The table below holds the mean nearest-neighbour distance and band gap of 6 films that contain calcium. All values were calculated with PBE+D4 in CP2K.

\begin{tabular}{lrrrr}
\hline
crystal & crystal structure & film & mean nearest-neighbour distance (Å) & band gap (eV) \\
\hline
CaSO4(110) & F-43m & 6.0 Å & 1.621 & 5.0 \\
CaCdF4(11-20) & R-3m & 3.8 Å & 2.263 & 4.2 \\
SrCaSbI(110) & P4/mmm & 16.5 Å & 3.181 & 0.3 \\
Ca3Hg2(100) & – & 8 Å, Hg at the surface & 3.120 & 0.0 \\
Ca3TlHg(100) & – & 8 Å, Tl at the surface & 3.188 & 0.0 \\
Ca3AgHg(100) & – & 8 Å, Ag at the surface & 3.060 & 0.0 \\
\hline
\end{tabular}

Of the crystals listed, Ca3TlHg(100) has the largest mean nearest-neighbour distance, at 3.188 Å, and CaSO4(110) the smallest mean nearest-neighbour distance, at 1.621 Å. Crystals with a larger band gap tend to have a smaller mean nearest-neighbour distance. An exception is SrCaSbI(110): its band gap is larger than that of Ca3AgHg(100) (0.3 eV against 0.0 eV), yet its mean nearest-neighbour distance is larger (3.181 Å against 3.060 Å).